Listed below are 9 crystals of space group R3m together with their formation energy, volume per atom and maximum zone-centre phonon frequency without LO shift. These values were obtained from calculations with r2SCAN+rVV10 performed in VASP 6.6.1.

```
crystal   formation energy (eV/atom)  volume per atom (Å³)  max. phonon at Γ, no LO shift (cm⁻¹)
GeBi2Te4                      −0.181                32.696                                   178
GaInSe2                       −0.634                26.972                                   269
GaInSe3                       −0.667                25.503                                   291
GaInS2                        −0.742                23.740                                   331
MoTeS                         −0.619                21.327                                   416
MoSeS                         −0.898                19.239                                   439
GaBAsP                        −0.199                16.836                                   718
ZrSiC2                         0.303                14.028                                   865
BN                            −1.452                 8.748                                  1364
```

The maximum zone-centre phonon frequency without LO shift was highest for BN, at 1364 cm⁻¹, and lowest for GeBi2Te4, at 178 cm⁻¹. The crystal ranked first in maximum zone-centre phonon frequency without LO shift was ranked last in volume per atom, and this reversal held for every crystal in the table. The 3 crystals that contain indium had a mean maximum zone-centre phonon frequency without LO shift of 297 cm⁻¹, against 663 cm⁻¹ for the others.